Using GPAW 26.7.0 and PBEsol, I worked out the volume per atom, density and formation energy of 9 crystals that contain silicon. The results are gathered in the table. The mean atomic mass in the table follows from the formula alone, not from any calculation.

| crystal | volume per atom (Å³) | density (g/cm³) | mean atomic mass (u) | formation energy (eV/atom) |
|---|---|---|---|---|
| Zr3TaSi3Ge (Pmm2) | 17.261 | 7.4 | 76.44 | −0.542 |
| CoIrSi4 (R-3m) | 13.911 | 7.2 | 60.58 | −0.534 |
| ZrSiSe (P4/nmm) | 17.928 | 6.1 | 66.09 | −1.188 |
| CdCu2SiSe2S2 (Fmm2) | 20.325 | 5.0 | 61.21 | −0.451 |
| SiGe2 (Imma) | 21.926 | 4.4 | 57.78 | 0.015 |
| Si5GeSn2 (Pmm2) | 23.578 | 4.0 | 56.31 | 0.087 |
| MgZn3Si4O12 (C2) | 11.070 | 3.9 | 26.24 | −2.389 |
| Si11Sn3C2 (Cm) | 19.329 | 3.7 | 43.07 | 0.331 |
| SiCO4 (C222_1) | 10.163 | 2.8 | 17.35 | −1.856 |

The formation energy and the volume per atom largely move in step: the higher the one, the larger the other, as a rule. The rule does not hold for CoIrSi4 compared with ZrSiSe. Its formation energy is higher (−0.534 eV/atom versus −1.188 eV/atom), but its volume per atom is smaller (13.911 Å³ versus 17.928 Å³). A further case is Si11Sn3C2 compared with SiGe2. Here Si11Sn3C2 has the higher formation energy (0.331 eV/atom, against 0.015 eV/atom for SiGe2), and still its volume per atom of 19.329 Å³ is smaller than the 21.926 Å³ I obtained for SiGe2. Of all the crystals in the table, Si5GeSn2 has the largest volume per atom, 23.578 Å³. The smallest volume per atom, 10.163 Å³, belongs to SiCO4.